The table lists elastic constant C44, elastic constant C13 and mean nearest-neighbour distance for 15 crystals that contain tin, calculated with rigid-ion Morse in LAMMPS. The mean atomic mass is derived from the composition alone, not from the calculations.

```
crystal         structure  mean atomic mass (u)  C44 (GPa)  C13 (GPa)  mean nearest-neighbour distance (Å)
GeSnO4            P-42_1m                 42.56      140.3     147.48                                 1.93
SnO2               rutile                 50.24      125.5     131.37                                 2.04
Ba2GeSnO6          P4/mmm                 56.20      121.1     122.98                                 2.13
CoSnO3                R3c                 45.13       99.4     115.74                                 2.03
Zn4SiGeSn2O12          R3                 39.58       96.3     134.81                                 1.91
SnSiO4            P-42_1m                 35.13       95.3     160.56                                 1.88
ZnSnO3                R32                 46.42       74.5      97.60                                 2.02
BaCaSn2O6            P4mm                 51.08       66.5      75.41                                 2.18
ZrSiGeSnO8            I-4                 36.55       59.7     111.57                                 1.76
TiNi2SnO6              R3                 38.00       58.9      88.20                                 1.97
Mg2Zn2Ge3SnO12         R3                 35.40       52.9      86.52                                 1.91
Ba3Sn2O7           I4/mmm                 63.45       40.9      68.52                                 2.24
ZnAl2SnO6           P-6m2                 33.40       36.2     104.44                                 1.92
SiGeSn2O8           P-4m2                 38.84       33.5      87.72                                 1.71
Ba2SnO4            I4/mmm                 65.34       30.4      56.29                                 2.24
```

Of all entries, GeSnO4 reaches the highest elastic constant C44 (140.3 GPa), while Ba2SnO4 has the lowest (30.4 GPa). As a rule, the entries with higher elastic constants C13 also show higher elastic constants C44. Compare ZnAl2SnO6 with BaCaSn2O6: elastic constant C13 104.44 GPa and 75.41 GPa, elastic constant C44 36.2 GPa and 66.5 GPa. Here the higher elastic constant C13 comes with the lower elastic constant C44.